Below are 6 crystals with the zinc-blende structure. Their elastic constant C12 and band gap were calculated with vdW-DF-cx. The program was SIESTA 5.4.2.

```
crystal,C12 (GPa),band gap (eV)
InAs,43.1,0.0
SnC,79.3,0.7
GePb,30.7,0.0
GeSn,37.2,0.0
ZnO,154.7,0.8
TaGe,97.0,0.0
```

As a rule, a higher elastic constant C12 goes with a larger band gap in this table. The tendency does not hold for TaGe and SnC. The elastic constant C12 of TaGe is 97.0 GPa, that of SnC is 79.3 GPa. The band gap of TaGe is 0.0 eV, that of SnC is 0.7 eV, so it is smaller for TaGe. No crystal in the table has an elastic constant C12 above that of ZnO, which is 154.7 GPa. No crystal has one below that of GePb, which is 30.7 GPa.